Calculations with PBEsol in VASP gave the maximum atomic spin moment, maximum shift of a host atom and gap between filled and empty levels listed here for 6 point defects in crystals that contain bromine.

<table>
<tr><th>crystal</th><th>crystal structure</th><th>defect</th><th>max. spin moment of an atom (μB)</th><th>max. shift of a host atom (Å)</th><th>gap between filled and empty levels (eV)</th></tr>
<tr><td>CsRbSnBr6</td><td>F-43m</td><td>Rb vacancy, cell of 35 atoms</td><td>0.0</td><td>0.1</td><td>0.000</td></tr>
<tr><td>CsBr</td><td>rock salt</td><td>Cs vacancy, cell of 31 atoms</td><td>0.1</td><td>0.2</td><td>0.000</td></tr>
<tr><td>Na3BrCl2</td><td>I4/mmm</td><td>Na vacancy (next to 4 Br and 2 Cl), cell of 29 atoms</td><td>0.1</td><td>0.1</td><td>0.000</td></tr>
<tr><td>Mg4AsBr3Cl2</td><td>P-62m</td><td>Mg vacancy (next to 2 As and 3 Br), cell of 29 atoms</td><td>0.3</td><td>0.2</td><td>0.766</td></tr>
<tr><td>Ca2BrN</td><td>R-3m</td><td>Ca vacancy, cell of 27 atoms</td><td>0.4</td><td>0.2</td><td>0.227</td></tr>
<tr><td>InBiBr6</td><td>–</td><td>Bi vacancy, sheet, cell of 31 atoms</td><td>0.4</td><td>0.4</td><td>0.823</td></tr>
</table>

The maximum atomic spin moment and the gap between filled and empty levels tend to rise together: a larger maximum atomic spin moment usually goes with a larger gap between filled and empty levels. Compare the Ca vacancy in Ca2BrN and the Mg vacancy in Mg4AsBr3Cl2: the maximum atomic spin moment is 0.4 μB for the Ca vacancy in Ca2BrN and 0.3 μB for the Mg vacancy in Mg4AsBr3Cl2, while the gap between filled and empty levels is 0.227 eV and 0.766 eV. So the crystal with the larger maximum atomic spin moment here has the smaller gap between filled and empty levels.